**Energy above the bulk and mean nearest-neighbour distance for sheets that contain palladium**

For 9 sheets that contain palladium, the energy above the bulk and mean nearest-neighbour distance were calculated in VASP 6.6.1 at the PBE+D3(BJ) level and are listed in the table.

```
crystal             form  energy above the bulk (J/m²)  mean nearest-neighbour distance (Å)
PdBi2           2 layers                           1.1                               2.9665
ScPd5I2     single layer                           0.6                               2.7500
PdPtS4      single layer                           0.6                               2.3856
ZrPdWS6         2 layers                           0.6                               2.4027
Nb2PdSe3S3      2 layers                           0.5                               2.4602
Nb2PdS6         2 layers                           0.5                               2.4000
TaNbPdS6        2 layers                           0.5                               2.4008
Nb2PdS3O3   single layer                           0.4                               2.1666
Ta2PdBr3N3  single layer                           0.4                               2.1406
```

Crystals with a larger mean nearest-neighbour distance mostly have a higher energy above the bulk as well. The tendency does not hold for Nb2PdSe3S3 and PdPtS4. With a mean nearest-neighbour distance of 2.4602 Å against 2.3856 Å, Nb2PdSe3S3 still has an energy above the bulk of 0.5 J/m², which is lower than the 0.6 J/m² of PdPtS4.